## Energy above the bulk and mean nearest-neighbour distance of single layers

Here are 13 single layers. We calculated their energy above the bulk and mean nearest-neighbour distance with PET-MAD-S 1.6+D3(BJ), using UPET 0.3.1.

<table>
<tr><th>crystal</th><th>energy above the bulk (J/m²)</th><th>mean nearest-neighbour distance (Å)</th></tr>
<tr><td>ZrHfSe2S2</td><td>0.34</td><td>2.59</td></tr>
<tr><td>Bi3SbTe3S3</td><td>0.32</td><td>2.87</td></tr>
<tr><td>SnPbO2</td><td>0.41</td><td>2.25</td></tr>
<tr><td>PdPt3S8</td><td>0.48</td><td>2.39</td></tr>
<tr><td>HfPtS4</td><td>0.39</td><td>2.44</td></tr>
<tr><td>MoTeS</td><td>0.41</td><td>2.50</td></tr>
<tr><td>ZrS2</td><td>0.35</td><td>2.57</td></tr>
<tr><td>WMoTeSe3</td><td>0.43</td><td>2.55</td></tr>
<tr><td>BiSbTe2S</td><td>0.38</td><td>2.92</td></tr>
<tr><td>MgCl2</td><td>0.21</td><td>2.50</td></tr>
<tr><td>ZrHfS4</td><td>0.34</td><td>2.55</td></tr>
<tr><td>Mo2Se3S</td><td>0.43</td><td>2.46</td></tr>
<tr><td>BiSbI6</td><td>0.18</td><td>3.04</td></tr>
</table>

Now compare the mean nearest-neighbour distance with the energy above the bulk. A larger mean nearest-neighbour distance mostly comes with a lower energy above the bulk. But look at BiSbTe2S and MgCl2. BiSbTe2S has the larger mean nearest-neighbour distance, 2.92 Å against 2.50 Å. Yet its energy above the bulk is higher: 0.38 J/m² against 0.21 J/m². Same thing with WMoTeSe3 and HfPtS4. Look at mean nearest-neighbour distance first. WMoTeSe3 is at 2.55 Å and HfPtS4 is at 2.44 Å, so WMoTeSe3 has the larger mean nearest-neighbour distance. Now energy above the bulk. WMoTeSe3 is at 0.43 J/m² and HfPtS4 is at 0.39 J/m². So the energy above the bulk of WMoTeSe3 is higher. Now group them. Crystals that contain antimony: 3 of them, mean energy above the bulk 0.29 J/m². All the others: mean energy above the bulk 0.38 J/m².